# Crystals of space group R-3m: volume per atom and minimum optical phonon frequency

The following table gathers calculated volume per atom and minimum optical phonon frequency for 13 crystals of space group R-3m. The calculations were performed in SIESTA 5.4.2 at the LDA level. The mean atomic mass requires no calculation, being determined by the composition.

```
crystal	mean atomic mass (u)	volume per atom (Å³)	min. optical phonon at Γ (cm⁻¹)
ZnPbS2	84	20.00	84.92
GeBi2Te4	143	31.22	34.98
CaP2C	29	25.35	144.81
LiAgCl2	46	17.73	99.23
CaPbSe2	101	26.54	73.47
Ag3Au2	144	16.40	38.71
SrPbSe2	113	28.74	65.07
AuIrS2	113	18.44	72.67
MgPbSe2	97	24.12	73.76
Bi2Te2Se	150	31.51	42.94
Ga3Pb2S2	98	21.53	-79.17
MgPbS2	74	21.20	94.97
AgAuO2	84	14.64	79.26
```

- There is a general tendency for the mean atomic mass to be lower in those crystals whose minimum optical phonon frequency is higher.
- Compare Bi2Te2Se with Ga3Pb2S2: the minimum optical phonon frequency is higher for Bi2Te2Se (42.94 cm⁻¹, against −79.17 cm⁻¹), whereas the mean atomic mass is higher (150 u, against 98 u).
- Down the group, the minimum optical phonon frequency decreases steadily: MgPbSe2 73.76 cm⁻¹, CaPbSe2 73.47 cm⁻¹, SrPbSe2 65.07 cm⁻¹.
- The minimum optical phonon frequency is highest for CaP2C, with 144.81 cm⁻¹, and lowest for Ga3Pb2S2, with −79.17 cm⁻¹.

A negative figure among the phonon frequencies tabulated here should be understood as an imaginary frequency, from which it follows that the structure is not stable in this form.